## Project table of films with (11-20) faces with mean nearest-neighbour distance, electron affinity and ionisation energy

We ran PBEsol calculations in Quantum ESPRESSO on 12 films with (11-20) faces and collected their mean nearest-neighbour distance, electron affinity and ionisation energy in the table below.

| crystal | crystal structure | film | mean nearest-neighbour distance (Å) | electron affinity (eV) | ionisation energy (eV) |
|---|---|---|---|---|---|
| Rb2PdC2(11-20) | P-3m1 | 5.3 Å | 2.0605 | 0.61 | 1.63 |
| Sc2Ga5In3N10(11-20) | – | 8 Å, Sc at the surface | 1.9558 | 2.97 | 4.37 |
| TiSiC2(11-20) | P3m1 | 8.1 Å | 1.8759 | 3.40 | 4.38 |
| ScGaN2(11-20) | P3m1 | 10.1 Å | 1.9459 | 2.44 | 4.39 |
| SrMg2Bi2(11-20) | P-3m1 | 4.8 Å | 2.9679 | 3.17 | 4.43 |
| Pb2SeS(11-20) | P3m1 | 10.4 Å | 2.7501 | 4.10 | 4.49 |
| Cd2Hg2Te3Se(11-20) | P3m1 | 11.3 Å | 2.7214 | 4.42 | 5.22 |
| V2SiS2N2(11-20) | P-6m2 | 6.0 Å | 1.9478 | 5.48 | 5.53 |
| Ga4InP5(11-20) | R3m | 3.9 Å | 2.3089 | 3.79 | 5.56 |
| Zn2SeS(11-20) | R3m | 7.8 Å | 2.3030 | 3.70 | 5.87 |
| CdHgS2(11-20) | P3m1 | 6.2 Å | 2.4608 | 4.27 | 5.93 |
| Al2O3(11-20) | R-3c | 7.2 Å | 1.8234 | 3.74 | 6.97 |

There is a rough trend in the table: a larger electron affinity mostly comes with a higher ionisation energy. An exception to watch for is Cd2Hg2Te3Se(11-20). Its electron affinity of 4.42 eV is above the 3.74 eV of Al2O3(11-20), and still its ionisation energy (5.22 eV) is lower than that of Al2O3(11-20) (6.97 eV). We see the same kind of break with Pb2SeS(11-20) and Zn2SeS(11-20) too. For electron affinity, Pb2SeS(11-20) has 4.10 eV and Zn2SeS(11-20) has 3.70 eV, so the electron affinity of Pb2SeS(11-20) is larger. For ionisation energy, however, Pb2SeS(11-20) has 4.49 eV and Zn2SeS(11-20) has 5.87 eV, which means the ionisation energy of Pb2SeS(11-20) is lower. The 4 crystals that contain sulfur have a mean electron affinity of 4.39 eV. The others average 3.07 eV.